### Overview of volume per atom and density in crystals that contain tantalum

This table collects calculated volume per atom and density for 11 crystals that contain tantalum. The calculations used PET-OMAD-S and were carried out in UPET. The mean atomic mass is not a calculated result but follows directly from the formula.

\begin{tabular}{lrrrr}
\hline
crystal & structure & volume per atom (Å³) & mean atomic mass (u) & density (g/cm³) \\
\hline
Ta3Nb3P4N2 & C2 & 14.0 & 81 & 9.6 \\
ZrTaSi2 & P2\_1/m & 16.0 & 82 & 8.5 \\
Hf2TaC2N & P3m1 & 11.5 & 96 & 13.8 \\
HfTa2C3 & P-3m1 & 11.3 & 96 & 14.1 \\
Ta3Si & P4\_2/n & 16.5 & 143 & 14.3 \\
Ta2Si3C5 & I-4m2 & 11.8 & 51 & 7.1 \\
TaNb2VC4 & I-4m2 & 10.5 & 58 & 9.2 \\
Li2TaNbSe6 & R-3 & 20.8 & 76 & 6.1 \\
TaNb5N6 & Cm & 10.4 & 61 & 9.7 \\
Ti3TaSi3Ge & Pm & 14.9 & 60 & 6.7 \\
Ta3VO10 & Amm2 & 16.3 & 54 & 5.5 \\
\hline
\end{tabular}

As a rule, the mean atomic mass rises as the density rises, although individual crystals deviate. The tendency does not hold for TaNb2VC4 and Li2TaNbSe6. Although TaNb2VC4 has a higher density (9.2 g/cm³ against 6.1 g/cm³), its mean atomic mass is lower (58 u against 76 u).

The lower density of Li2TaNbSe6 compared with TaNb2VC4 comes from looser packing, not lighter atoms. The volume per atom is 20.8 Å³ for Li2TaNbSe6 and 10.5 Å³ for TaNb2VC4, while the mean atomic mass of Li2TaNbSe6 is the higher. Across the table, Ta3Si is at the top end of the density range with 14.3 g/cm³, and Ta3VO10 is at the bottom end with 5.5 g/cm³.